For 19 crystals of space group P6/mmm that contain silicon, the formation energy, lattice parameter a and density given here were calculated with PET-OMat-S, using UPET.

```
crystal     formation energy (eV/atom)  a (Å)  density (g/cm³)
LuSi2                          −0.4298  4.086            7.011
LaSi2                          −0.6492  4.126            5.002
ThSi2                          −0.6169  4.127            7.788
Si2Sn                           0.4096  4.158            4.702
TiFe6Si6                       −0.4633  4.851            5.848
TaFe6Si6                       −0.4069  4.859            7.261
HfFe6Si6                       −0.4800  4.882            7.100
ZrFe6Si6                       −0.4993  4.895            6.156
ZrCo6Si6                       −0.5984  4.897            6.498
LaNi2Si3                       −0.6029  5.220            6.222
NaRu3Si2                       −0.0710  5.501            6.542
CaZrIr6Si4                     −0.7251  5.529           11.944
BaTaIr6Si4                     −0.3868  5.603           13.203
BaNbIr6Si4                     −0.4315  5.624           12.391
YAg3Si2                        −0.0679  5.626            6.816
BaHfIr6Si4                     −0.5946  5.635           13.042
ThRu3Si2                       −0.7314  5.641            9.880
LaIr3Si2                       −0.9372  5.662           12.523
LaIr3SiGe                      −0.8120  5.674           12.875
```

The largest lattice parameter a in the table belongs to LaIr3SiGe (5.674 Å), the smallest to LuSi2 (4.086 Å). In general, a larger lattice parameter a goes together with a higher density in this set, although the relation is not strict. One departure from this pattern concerns LaNi2Si3 and ThSi2. The lattice parameter a of LaNi2Si3 is larger (5.220 Å against 4.127 Å), while its density is lower (6.222 g/cm³ against 7.788 g/cm³). Averaged over the 6 crystals that contain iridium, the lattice parameter a is 5.621 Å. For the others it is 4.836 Å.